Calculated mean nearest-neighbour distance and minimum optical phonon frequency of crystals that contain silicon

Using the unnamed code with HISS, I obtained mean nearest-neighbour distance and minimum optical phonon frequency for 15 crystals that contain silicon. These are listed in the table. I derived the mean atomic mass from each formula. It is not a calculated result.

```
crystal	mean nearest-neighbour distance (Å)	min. optical phonon at Γ (cm⁻¹)	mean atomic mass (u)
Hf2SiGeO8 (I-4m2)	1.744	141.12	48.81
ZrTa2SiC4 (P3m1)	2.003	68.95	66.16
HfTa2SiC4 (P3m1)	2.004	67.84	77.06
CoSi2 (fluorite)	2.280	346.56	38.37
Nb2CoSi2 (Immm)	2.378	128.51	60.18
Nb2NiSi2 (Immm)	2.396	122.21	60.14
CdSiAs2 (I-42d)	2.423	58.80	72.58
Pd4SiGe (P4/mmm)	2.461	92.29	87.73
Nb2PtSi2 (Immm)	2.462	112.27	87.41
Pt4SiGe (P4/mmm)	2.464	74.05	146.84
Re3Si (Pm-3n)	2.473	-61.07	146.68
TiSi (NiAs type)	2.639	178.07	37.98
SiGePb6O2 (P4/mmm)	2.674	-96.11	137.59
Cd2Si (antifluorite)	2.776	107.99	84.30
BaMgSi3 (I-4m2)	2.804	119.24	49.18
```

In most cases a higher minimum optical phonon frequency goes along with a lower mean atomic mass. An exception is Pd4SiGe: its minimum optical phonon frequency (92.29 cm⁻¹) is higher than that of CdSiAs2 (58.80 cm⁻¹), yet its mean atomic mass (87.73 u) is higher than that of CdSiAs2 (72.58 u). I record a further deviation for Nb2PtSi2 relative to ZrTa2SiC4: the minimum optical phonon frequency of Nb2PtSi2 (112.27 cm⁻¹) is higher than that of ZrTa2SiC4 (68.95 cm⁻¹), whereas the mean atomic mass of Nb2PtSi2 (87.41 u) is higher than that of ZrTa2SiC4 (66.16 u).

I record imaginary phonon frequencies in the table with a negative sign. Such a frequency means that the structure, as given, is not stable.